For this report, 16 crystals that contain titanium were studied. Their volume per atom, maximum zone-centre phonon frequency without LO shift and shear modulus, as calculated with PET-MAD-S 1.6 in UPET, are shown in the table. It should be said that the mean atomic mass is taken from the formula and not from the calculations.

```
crystal     structure  volume per atom (Å³)  max. phonon at Γ, no LO shift (cm⁻¹)  shear modulus (GPa)  mean atomic mass (u)
TiTaNbN3         Pmm2                 10.45                                 712.1                226.5                    61
Ti3VC4         I4/mmm                  9.94                                 644.8                168.4                    30
HfTi2CN2         I4mm                 10.58                                 659.1                165.4                    52
ScTi2N3          Immm                 10.08                                 586.5                163.2                    30
Ti3Mo3Si4        Amm2                 14.59                                 491.5                116.7                    54
TiNbSi2Ge2       F222                 15.12                                 366.0                106.8                    57
TiNbAl6        P4/mmm                 15.70                                 352.2                 92.8                    38
TiNbRu2       Heusler                 15.36                                 246.6                 88.5                    86
TiVGe4           F222                 15.04                                 329.9                 88.0                    65
TiNbV2Si4        Pmmm                 13.85                                 406.4                 64.3                    44
TiSi             Cmmm                 14.52                                 364.1                 56.9                    38
TiCuRu2        P4/mmm                 13.70                                 241.8                 56.6                    78
TiNbSi2        P4/mmm                 16.52                                 400.8                 47.7                    49
TiTaAl2          Amm2                 16.30                                 327.8                 44.5                    71
TiNbN2            R3m                 12.56                                 582.2                 42.2                    42
Ti4AlSi3       I4/mmm                 14.73                                 402.8                 38.3                    38
```

Looking at the maximum zone-centre phonon frequency without LO shift, the two ends of the range are TiTaNbN3 with 712.1 cm⁻¹ and TiCuRu2 with 241.8 cm⁻¹. In most cases, a crystal with a higher maximum zone-centre phonon frequency without LO shift has a smaller volume per atom.

TiNbSi2 departs from this tendency: its maximum zone-centre phonon frequency without LO shift is higher than that of TiCuRu2 (400.8 cm⁻¹ against 241.8 cm⁻¹), yet its volume per atom is larger (16.52 Å³ against 13.70 Å³). For the crystals that contain nitrogen, 4 in total, the mean maximum zone-centre phonon frequency without LO shift is 635.0 cm⁻¹. For the rest it is 381.2 cm⁻¹.